**Exercise: comparing Poisson's ratio, Young's modulus and minimum direct gap across crystals that contain oxygen**

Here are 16 crystals that contain oxygen together with their Poisson's ratio, Young's modulus and minimum direct gap. These values are calculated, not measured: the method is PBEsol, and the program is Quantum ESPRESSO.

```
crystal                    Poisson's ratio  Young's modulus (GPa)  minimum direct gap (eV)
SiO2 (P4_2/mnm)                     0.2042                 508.05                     5.39
MgHfB2O6 (R-3)                      0.2665                 203.94                     5.14
MgCdC2O6 (R-3)                      0.3047                 125.75                     4.57
KScO2 (R-3m)                        0.2385                 168.79                     4.11
CaSiO3 (R-3c)                       0.3024                  91.24                     3.77
LiNbO3 (Cmcm)                       0.3976                  44.64                     3.44
Rb3TaO8 (I-42m)                     0.3034                  38.32                     3.40
LiTaO3 (P6_322)                     0.2431                 295.42                     3.39
AlGaO3 (R3m)                        0.2961                 264.17                     2.98
YVO4 (I4_1/amd)                     0.3367                 135.22                     2.90
ZrSi2SnO8 (I-4m2)                   0.3023                 247.90                     2.81
PbZrO3 (cubic perovskite)           0.2912                 212.68                     2.37
MgZnO2 (P-6m2)                      0.3392                 138.76                     1.96
ScAuO2 (R-3m)                       0.3664                 120.96                     1.79
TiGeO4 (Cmmm)                       0.2725                 309.93                     1.25
Ba2NaBrO6 (Fm-3m)                   0.2549                 131.85                     0.73
```

Here the two properties run against each other: where the Poisson's ratio is higher, the Young's modulus is usually lower. An exception appears with ZrSi2SnO8 and Ba2NaBrO6. Although ZrSi2SnO8 has the higher Poisson's ratio (0.3023 against 0.2549), its Young's modulus of 247.90 GPa is higher than the 131.85 GPa of Ba2NaBrO6. Of all the crystals listed, SiO2 has the highest Young's modulus, 508.05 GPa, while Rb3TaO8 has the lowest, 38.32 GPa.